Table of refractive indices at 589 nm with excitons for crystals that contain strontium

For 16 crystals that contain strontium, the refractive indices at 589 nm with excitons were calculated with HSE06+BSE using VASP 6.6.1 and are given below. The crystal structures had previously been relaxed with r2SCAN. The mean atomic mass follows from the composition and is therefore not a calculated result.

```
crystal     structure  mean atomic mass (u)  refractive index at 589 nm, with excitons
SrCaTe2          R-3m                    96                                      2.840
SrHfO3            R-3                    63                                      2.001
Sr3Ta2O8         R-3m                    58                                      1.940
SrWO4          I4_1/a                    56                                      1.948
Sr6HfO8         Fm-3m                    55                                      1.910
BaSrTaAlO6      F-43m                    53                                      2.171
Sr6SnO8         Fm-3m                    51                                      1.916
Sr6ZrO8         Fm-3m                    50                                      1.924
SrCu2O2      I4_1/amd                    49                                      2.545
SrTi2PbO6        Pmm2                    49                                      2.537
Sr3CaO4         Pm-3m                    46                                      2.042
SrF2            P-62m                    42                                      1.613
Sr2SiGeN4         I-4                    41                                      2.374
SrCaO2         P4/nmm                    40                                      2.074
Sr2SiGeO6       Fm-3m                    37                                      1.996
SrCa3O4         Pm-3m                    34                                      2.018
```

Within this set, the mean atomic mass gives no clear indication of the refractive index at 589 nm with excitons.